The table lists the band gaps of 12 crystals that contain sulfur, calculated with rev-vdW-DF2 in Quantum ESPRESSO. The mean atomic mass is not a calculated result. It follows from the formula.

| crystal | band gap (eV) | mean atomic mass (u) |
|---|---|---|
| GaBS2 (P-6m2) | 1.43 | 36.2 |
| WMoS4 (P-3m1) | 0.86 | 68.0 |
| WS3 (P4/ncc) | 0.84 | 70.0 |
| Mo4Se7S (Pm) | 0.79 | 80.7 |
| SnS (Cmc2_1) | 0.63 | 75.4 |
| Sn8Se5S3 (P1) | 0.58 | 90.0 |
| BiSb3S6 (R3m) | 0.33 | 76.7 |
| Pt3Te2Se2S2 (P3m1) | 0.00 | 118.1 |
| TaSnTe2S2 (P-6m2) | 0.00 | 103.2 |
| WPbTe2S2 (P3m1) | 0.00 | 118.4 |
| Pt3Se5S (P3m1) | 0.00 | 112.5 |
| TaMoTe3S (P3m1) | 0.00 | 115.3 |

Of the listed crystals, 4 contain tellurium. Their mean band gap is 0.00 eV, against 0.68 eV for the remainder. A larger band gap mostly goes with a lower mean atomic mass in this table. Mo4Se7S has a larger band gap than SnS (0.79 eV against 0.63 eV). Its mean atomic mass is nevertheless higher: 80.7 u against 75.4 u.